## Computed mean nearest-neighbour distance, density and formation energy of crystals of space group P2_1/c

We calculated the mean nearest-neighbour distance, density and formation energy of 11 crystals of space group P2_1/c with PET-MAD-S 1.6 in UPET. The table gives the values. The mean atomic mass in the table was not a result of the calculations but followed from the formula of each crystal.

```
crystal,mean nearest-neighbour distance (Å),density (g/cm³),formation energy (eV/atom),mean atomic mass (u)
RuSb4,2.670,7.731,-0.0550,117.62
Al4RuOs,2.575,7.936,-0.6285,66.54
RuAs4,2.442,7.035,-0.2265,80.15
AgP2,2.293,4.951,-0.0389,56.61
ZnP2,2.244,3.592,-0.3412,42.44
RuP4,2.223,4.770,-0.5124,44.99
LiScN2Cl2,1.936,2.048,-1.2929,25.14
LiAgF4,1.911,4.070,-1.8688,31.80
BeAgN,1.839,6.268,-0.2514,43.63
ZnSiN2,1.797,4.662,-0.9080,30.37
LiBeN,1.769,1.970,-1.0233,9.99
```

Crystals with a larger mean nearest-neighbour distance mostly had a higher mean atomic mass as well. LiScN2Cl2 did not follow this tendency. Its mean nearest-neighbour distance was larger than that of BeAgN (1.936 Å against 1.839 Å), yet its mean atomic mass was lower, at 25.14 u against 43.63 u. The mean nearest-neighbour distance ranged from 1.769 Å for LiBeN to 2.670 Å for RuSb4, so these two crystals had the smallest and the largest mean nearest-neighbour distance in the set. The mean nearest-neighbour distance increased step by step along RuP4 2.223 Å, RuAs4 2.442 Å, RuSb4 2.670 Å, where only one element changed, going down its group.